The distance to the site's neighbours, change in volume per atom and substitution energy of point defects in crystals that contain silicon

The table below lists the distance to the site's neighbours, change in volume per atom and substitution energy of 11 point defects in crystals that contain silicon, all calculated with r2SCAN in VASP.

| crystal | crystal structure | defect | mean distance to neighbours (Å) | change in volume (%) | substitution energy (eV) |
|---|---|---|---|---|---|
| Ta6SiGe | Pm-3 | As-doped, cell of 32 atoms | 2.891 | 0.26 | 0.26 |
| Ru4Si3Ge | R3 | Ga-doped, cell of 32 atoms | 2.737 | -0.08 | -0.17 |
| NbSiAs | P4/nmm | Ge-doped, cell of 24 atoms | 2.600 | 0.61 | 0.44 |
| W2MoSi6 | C222 | Mn-doped, cell of 36 atoms | 2.569 | -0.71 | 1.27 |
| Si6Ge | R3m | Sb-doped, cell of 42 atoms | 2.568 | 0.93 | 1.26 |
| Si3Pb | P-4m2 | Al-doped, cell of 32 atoms | 2.448 | -1.56 | -0.56 |
| Si | R-3 | Ge-doped, cell of 32 atoms | 2.431 | 0.39 | 0.22 |
| Si7Ge6C | R3 | Ga-doped, cell of 28 atoms | 2.406 | 0.44 | 0.52 |
| Hf2Si3C5 | P3m1 | Y-doped, cell of 40 atoms | 2.252 | 1.06 | 2.52 |
| ScTaSi2O8 | I-4m2 | In-doped, cell of 36 atoms | 1.956 | 5.53 | 8.53 |
| Si3Sn3N8 | P-6 | Ga-doped, cell of 28 atoms | 1.922 | 2.46 | 3.17 |

Looking down the column, In-doped ScTaSi2O8 has the highest substitution energy in the table (8.53 eV), while Al-doped Si3Pb has the lowest (-0.56 eV). One trend stands out: when the change in volume per atom is larger, the substitution energy is in most cases higher too. Not every pair follows it. Compare Ge-doped NbSiAs and Mn-doped W2MoSi6: the change in volume per atom of Ge-doped NbSiAs is 0.61 %, that of Mn-doped W2MoSi6 is -0.71 %, but for the substitution energy we find 0.44 eV for Ge-doped NbSiAs and 1.27 eV for Mn-doped W2MoSi6, so the substitution energy of Ge-doped NbSiAs is lower.